LAK calculations in VASP give the band gaps of the 14 crystals of space group P4/mmm that contain scandium listed here. All structures had first been relaxed, using r2SCAN. The mean atomic mass needs no calculation beyond the formula.

```
crystal,band gap (eV),mean atomic mass (u)
LaSc2BiO6,2.24,53.4
ScNbPb2O6,1.97,64.8
Sc2ZnGeO6,0.00,32.4
ScAl2InAs4,0.00,64.2
ScTaSn2O6,2.11,55.9
Ba2ScBiO6,0.00,62.5
ScTaPb2O6,2.71,73.6
LaYSc2O6,3.08,41.4
Sr2ScTaO6,1.93,49.7
LaSc2AlO6,0.00,35.2
ScAlBi2O6,1.58,58.6
Cs2ScTlCl6,0.00,72.8
LaLuSc2O6,3.25,50.0
LiSc,0.00,25.9
```

Averaged over the 11 crystals that contain oxygen, the band gap is 1.72 eV, against 0.00 eV for the others. In this table, band gap and mean atomic mass show no clear relation. These results say nothing about whether every crystal listed can be made. Some of them exist only on paper.